Calculated electron affinity and mean nearest-neighbour distance of single layers

Each row gives one of 10 single layers. The columns hold the electron affinity and mean nearest-neighbour distance, as calculated with PBE in VASP.

| crystal | electron affinity (eV) | mean nearest-neighbour distance (Å) |
|---|---|---|
| GeC | 2.7 | 1.8686 |
| Ge2NCl | 4.0 | 2.1316 |
| ZrHf2TeSe5 | 5.0 | 2.7024 |
| HfTiSe2S2 | 5.4 | 2.5091 |
| Sn3Te4Se2 | 5.3 | 2.8488 |
| SiGeSn2S8 | 5.7 | 2.4135 |
| Ti2SeS3 | 5.8 | 2.4340 |
| PtSnS4 | 4.9 | 2.4373 |
| ZrHfTe2Se2 | 4.8 | 2.7637 |
| Hf4TeSe4S3 | 5.0 | 2.6146 |

Ti2SeS3 has the largest electron affinity in the table, at 5.8 eV. GeC has the smallest, at 2.7 eV. Knowing the mean nearest-neighbour distance of a crystal in this table says little about its electron affinity. Averaged over the 3 crystals that contain germanium, the electron affinity is 4.1 eV. Averaged over all others, it is 5.2 eV.